Below are mean nearest-neighbour distance and formation energy of 10 crystals of three elements. All values come from r2SCAN calculations run in VASP.

```
crystal            mean nearest-neighbour distance (Å)  formation energy (eV/atom)
NbCuO3 (R3c)                                    1.9409                     -2.1522
Zn5CdO6 (P3m1)                                  1.9862                     -1.5539
VRh12Sb3 (Im-3m)                                2.7039                     -0.3106
Fe2Te3Se (Pm)                                   2.4917                     -0.1093
Nb2SiC (Pmmn)                                   2.2466                     -0.3842
Zr6CN3 (R3)                                     2.2744                     -1.4107
Li2AgBi (Heusler)                               2.8990                     -0.3579
AlGa3P4 (Cm)                                    2.3615                     -0.5670
PdIrGe (P4/nmm)                                 2.4137                     -0.2643
KNO3 (R3m)                                      1.5647                     -1.0657
```

The formation energy is highest for Fe2Te3Se and lowest for NbCuO3, at -0.1093 eV/atom and -2.1522 eV/atom. Where the formation energy is higher, the mean nearest-neighbour distance is larger in most cases.

Not every pair follows this. For Fe2Te3Se the formation energy is -0.1093 eV/atom, for Li2AgBi it is -0.3579 eV/atom, yet the mean nearest-neighbour distance of Fe2Te3Se, at 2.4917 Å, is smaller than the 2.8990 Å of Li2AgBi. Mean formation energy: -1.5906 eV/atom for the 3 crystals that contain oxygen, -0.4863 eV/atom for the rest.